**Table of mean nearest-neighbour distance and minimum direct gap for crystals of three elements**

Listed here are 11 crystals of three elements and their mean nearest-neighbour distance and minimum direct gap, each value calculated by the unnamed code with PBEsol+D3(BJ)-ATM.

| crystal | structure | mean nearest-neighbour distance (Å) | minimum direct gap (eV) |
|---|---|---|---|
| GaInS2 | P-6m2 | 2.414 | 1.1 |
| CaMg2Sb2 | P-3m1 | 2.880 | 1.4 |
| SiCO4 | Cmmm | 1.624 | 2.3 |
| NaMgP | P4/nmm | 2.655 | 1.8 |
| YAlO3 | R-3c | 1.946 | 5.1 |
| BaTiO3 | Amm2 | 2.074 | 2.2 |
| CaMg2Bi2 | P-3m1 | 2.949 | 0.7 |
| ZrTiO4 | I-4m2 | 1.971 | 2.6 |
| NaMgAs | P4/nmm | 2.735 | 1.2 |
| LaCuO2 | R-3m | 1.939 | 2.4 |
| Hf3SnO8 | P2 | 2.025 | 4.0 |

Mean nearest-neighbour distance tends to be smaller where minimum direct gap is larger. One exception: the minimum direct gap of Hf3SnO8 is larger than that of SiCO4, 4.0 eV against 2.3 eV, yet its mean nearest-neighbour distance, 2.025 Å, is larger than 1.624 Å. Mean nearest-neighbour distance is largest for CaMg2Bi2 (2.949 Å) and smallest for SiCO4 (1.624 Å).